Values of electron affinity, mean nearest-neighbour distance and band gap for 15 films with (110) faces are given below. They were computed with GPAW using PBE.

| crystal | crystal structure | film | electron affinity (eV) | mean nearest-neighbour distance (Å) | band gap (eV) |
|---|---|---|---|---|---|
| CdO(110) | zinc blende | 14.6 Å | 5.309 | 2.18 | 0.356 |
| Hg3TeS2(110) | – | 7 Å, S at the surface | 5.206 | 2.66 | 0.376 |
| BP(110) | zinc blende | 9.6 Å | 5.091 | 1.93 | 0.492 |
| Cd7Te2S5(110) | – | 15 Å, Te at the surface | 4.314 | 2.56 | 0.685 |
| Na2LiGaAs2(110) | Cmce | 4.6 Å | 3.021 | 2.62 | 0.808 |
| AlAs(110) | zinc blende | 16.2 Å | 4.289 | 2.47 | 1.028 |
| AlCuS2(110) | I-42d | 5.7 Å | 4.571 | 2.24 | 1.127 |
| BaS(110) | rock salt | 6.8 Å | 2.288 | 3.14 | 1.181 |
| LiMgAs(110) | half-Heusler | 6.6 Å | 3.337 | 2.63 | 1.252 |
| HgTe(110) | zinc blende | 4.7 Å | 3.801 | 2.79 | 1.284 |
| Ge2N2O(110) | – | 9 Å, N at the surface | 5.121 | 1.80 | 1.699 |
| ZnSe(110) | zinc blende | 6.0 Å | 3.792 | 2.43 | 1.915 |
| LiI(110) | rock salt | 6.4 Å | 2.328 | 2.91 | 3.207 |
| CsKCl2(110) | – | 9 Å, Cs at the surface | 0.986 | 3.17 | 3.980 |
| NaCl(110) | rock salt | 10.0 Å | 1.980 | 2.77 | 4.252 |

Of all entries, CdO(110) has the largest electron affinity, at 5.309 eV, and CsKCl2(110) the smallest, at 0.986 eV. In most cases, the larger the electron affinity, the smaller the mean nearest-neighbour distance. Hg3TeS2(110) departs from the tendency relative to ZnSe(110): electron affinity 5.206 eV against 3.792 eV, mean nearest-neighbour distance 2.66 Å against 2.43 Å. Its mean nearest-neighbour distance is thus larger although its electron affinity is larger. The tendency also fails for HgTe(110) relative to Na2LiGaAs2(110). With electron affinity values of 3.801 eV and 3.021 eV, HgTe(110) has the larger electron affinity, whereas its mean nearest-neighbour distance of 2.79 Å is larger than the value of 2.62 Å for Na2LiGaAs2(110). With electron affinity values of 5.206 eV and 5.121 eV, Hg3TeS2(110) and Ge2N2O(110) are close in electron affinity. Their mean nearest-neighbour distance differs clearly: 2.66 Å against 1.80 Å.